Each of the 7 films that contain silver in this table comes with its density of states near the Fermi level and surface energy, as calculated with PBE in Quantum ESPRESSO.

| crystal | crystal structure | film | DOS within 0.2 eV of the Fermi level (states/eV per atom) | surface energy (J/m²) |
|---|---|---|---|---|
| Ag3Sn(001) | Pmmn | 15.8 Å | 0.299 | 0.567 |
| AgAu(101) | P4/mmm | 14.4 Å | 0.300 | 0.740 |
| CdAg2(001) | Immm | 13.5 Å | 0.307 | 0.845 |
| AgAu2Pd(11-20) | P-6m2 | 5.8 Å | 0.448 | 1.041 |
| Hf2Ag(100) | I4/mmm | 8.0 Å | 1.003 | 1.892 |
| AlAgRhRu(110) | F-43m | 6.6 Å | 1.262 | 1.551 |
| TaAg3(111) | Cu3Au type | 7.2 Å | 1.833 | 1.044 |

Of all the crystals here, Hf2Ag(100) has the highest surface energy (1.892 J/m²) and Ag3Sn(001) the lowest (0.567 J/m²). Crystals with a higher density of states near the Fermi level tend to have a higher surface energy as well, though not in every case. The trend does not hold for TaAg3(111) and Hf2Ag(100). With 1.833 states/eV per atom against 1.003 states/eV per atom, TaAg3(111) is the one whose density of states near the Fermi level is higher, but its surface energy is lower (1.044 J/m² against 1.892 J/m²).